## Mean nearest-neighbour distance and formation energy of crystals of three elements

Here we turn to 7 crystals of three elements. Their mean nearest-neighbour distance and formation energy, as calculated with PBEsol in Quantum ESPRESSO, are listed in the table that follows. The column for the mean atomic mass requires no calculation, as it is given by the formula of each crystal.

```
crystal          mean nearest-neighbour distance (Å)  formation energy (eV/atom)  mean atomic mass (u)
In2PBr (Pmn2_1)                                 2.63                       -0.26                 85.13
Mo2Si3Ge (Amm2)                                 2.60                       -0.49                 58.13
WSbO5 (Pnma)                                    1.91                       -1.58                 55.09
Zn3CdS4 (P3m1)                                  2.34                       -0.75                 54.60
MnCoSi (Pnma)                                   2.31                       -0.47                 47.32
LiInO (C2/m)                                    1.97                       -1.10                 45.92
YSc5N6 (C2/m)                                   2.23                       -2.03                 33.14
```

The mean nearest-neighbour distance is largest for In2PBr, where it reaches 2.63 Å, and smallest for WSbO5, where it comes to 1.91 Å. We can see a general tendency here: where the formation energy is higher, the mean nearest-neighbour distance is mostly larger as well. The tendency does not hold for WSbO5 and YSc5N6. With a higher formation energy (-1.58 eV/atom against -2.03 eV/atom), WSbO5 still has a smaller mean nearest-neighbour distance (1.91 Å against 2.23 Å).